This table lists the density of states near the Fermi level and work function of 13 films that contain niobium, which I calculated with PBEsol in SIESTA.

\begin{tabular}{lrrrr}
\hline
crystal & crystal structure & film & DOS within 0.2 eV of the Fermi level (states/eV per atom) & work function (eV) \\
\hline
ZrNb3C2(100) & – & 11 Å, Zr at the surface & 0.833 & 2.44 \\
HfNb2CN2(010) & Imm2 & 4.4 Å & 0.451 & 2.77 \\
Zr2Ti2NbN5(100) & C2/m & 13.4 Å & 0.458 & 3.23 \\
NbMo(100) & P2/m & 9.3 Å & 0.675 & 3.42 \\
Nb2AlC(11-20) & P6\_3/mmc & 4.6 Å & 0.491 & 3.42 \\
Ta3NbW(100) & – & 7 Å, Nb at the surface & 1.014 & 3.58 \\
ScNbSiGe(010) & Pmc2\_1 & 10.4 Å & 0.729 & 3.93 \\
Ta5NbC6(100) & C2/m & 4.7 Å & 0.643 & 4.05 \\
TaNbP2(110) & Pmm2 & 3.5 Å & 0.816 & 4.28 \\
NbNi3(100) & Pmmn & 4.2 Å & 0.849 & 4.67 \\
NbReGe4(100) & C2/m & 16.5 Å & 0.572 & 4.78 \\
NbPS(001) & Immm & 11.9 Å & 0.328 & 4.91 \\
NbMnAs2(11-20) & P-3m1 & 3.4 Å & 0.500 & 4.98 \\
\hline
\end{tabular}

Of all the crystals here, NbMnAs2(11-20) has the largest work function (4.98 eV) and ZrNb3C2(100) the smallest work function (2.44 eV). Across this table, the density of states near the Fermi level shows no clear dependence on the work function. For the 4 crystals that contain carbon, the work function averages 3.17 eV, against 4.20 eV for the remaining ones.